The minimum direct gap and effective electron mass of 15 crystals that contain carbon were computed with mBJ in VASP 6.6.1. The table collects the results. Structural relaxation had been done with PBEsol before these calculations.

| crystal | minimum direct gap (eV) | electron mass (mₑ) |
|---|---|---|
| ZrSiC2 (P6_3mc) | 1.20 | 0.27 |
| Hf2CO6 (C222) | 6.71 | 1.57 |
| SnC2O6 (C2) | 5.03 | 0.86 |
| Hf2CO6 (C2) | 6.06 | 1.83 |
| Na2CO3 (C2/m) | 7.56 | 3.44 |
| TiSi4C5 (R3m) | 1.83 | 0.84 |
| Si2CO6 (C2) | 8.73 | 0.60 |
| Si2SnCO8 (Immm) | 3.90 | 0.44 |
| ZrHgCO (P3m1) | 2.77 | 0.49 |
| Cs4PdPtC4 (P-3m1) | 1.75 | 0.40 |
| Si4SnC5 (Imm2) | 1.76 | 0.33 |
| CaC2 (I4/mmm) | 3.25 | 0.49 |
| SiC (zinc blende) | 5.53 | 0.32 |
| SnCO4 (C2) | 3.34 | 0.57 |
| HfHgCO (P3m1) | 2.98 | 0.44 |

Where the effective electron mass is larger, the minimum direct gap is usually larger too. For TiSi4C5 and SiC the order is not as expected. TiSi4C5 has a larger effective electron mass (0.84 mₑ against 0.32 mₑ) and a smaller minimum direct gap (1.83 eV against 5.53 eV). Of all entries, Si2CO6 has the largest minimum direct gap (8.73 eV). ZrSiC2 has the smallest (1.20 eV). The 9 crystals that contain oxygen have a mean minimum direct gap of 5.23 eV. The others have a mean of 2.55 eV.